Crystals of the CsCl type: entropy at 298 K and volume per atom

Using VASP with PBEsol, the entropy at 298 K and volume per atom were calculated for 15 crystals of the CsCl type. The table shows the results.

| crystal | entropy at 298 K (J/(K·mol of atoms)) | volume per atom (Å³) |
|---|---|---|
| CaCd | 45 | 26.85 |
| BePd | 24 | 10.96 |
| ScCu | 37 | 16.60 |
| CaPd | 42 | 20.91 |
| SrLi | 41 | 36.70 |
| GaRu | 33 | 13.37 |
| YCd | 46 | 25.13 |
| MgRh | 30 | 14.65 |
| VMo | 26 | 14.01 |
| MnSi | 23 | 10.60 |
| AlRh | 25 | 13.13 |
| VCr | 23 | 11.91 |
| FeSi | 19 | 10.21 |
| TlHg | 68 | 26.39 |
| NbW | 32 | 16.46 |

On the whole, the volume per atom is larger where the entropy at 298 K is higher. The tendency does not hold for YCd and SrLi: YCd has the higher entropy at 298 K, 46 J/(K·mol of atoms) against 41 J/(K·mol of atoms), but a smaller volume per atom, 25.13 Å³ against 36.70 Å³.